### Formation energy, mean nearest-neighbour distance and electronic permittivity across crystals that contain thorium

The numbers below are calculated, not measured: formation energy, mean nearest-neighbour distance and electronic permittivity for 8 crystals that contain thorium, obtained with r2SCAN in the unnamed code. Not every crystal in this list can necessarily be made. Calculations of this kind cannot show that, and some of the entries exist only on paper.

```
crystal           formation energy (eV/atom)  mean nearest-neighbour distance (Å)  electronic relative permittivity
ThZr2O6 (C2/m)                       -3.8261                                2.068                               4.2
ThZrTiO6 (Cm)                        -3.7107                                1.999                               4.6
ThTi2O6 (C2/m)                       -3.6211                                1.937                               5.1
ThPbBr6 (P-31c)                      -1.7599                                2.874                               4.0
Th2Pb2IBr11 (P1)                     -1.7227                                2.885                               4.0
ThPbI2Br4 (Cc)                       -1.6154                                2.931                               4.2
ThPbI5Br (Cc)                        -1.4023                                3.031                               4.8
ThPbI6 (P-31c)                       -1.3340                                3.101                               5.0
```

There is a general tendency for the formation energy to be higher when the mean nearest-neighbour distance is larger, but it is a tendency, not a strict rule. Compare ThZr2O6 with ThTi2O6. Although ThZr2O6 has the larger mean nearest-neighbour distance, 2.068 Å against 1.937 Å, its formation energy of -3.8261 eV/atom is lower than that of ThTi2O6, -3.6211 eV/atom. Of all the entries, ThTi2O6 has the smallest mean nearest-neighbour distance (1.937 Å), while ThPbI6 has the largest (3.101 Å).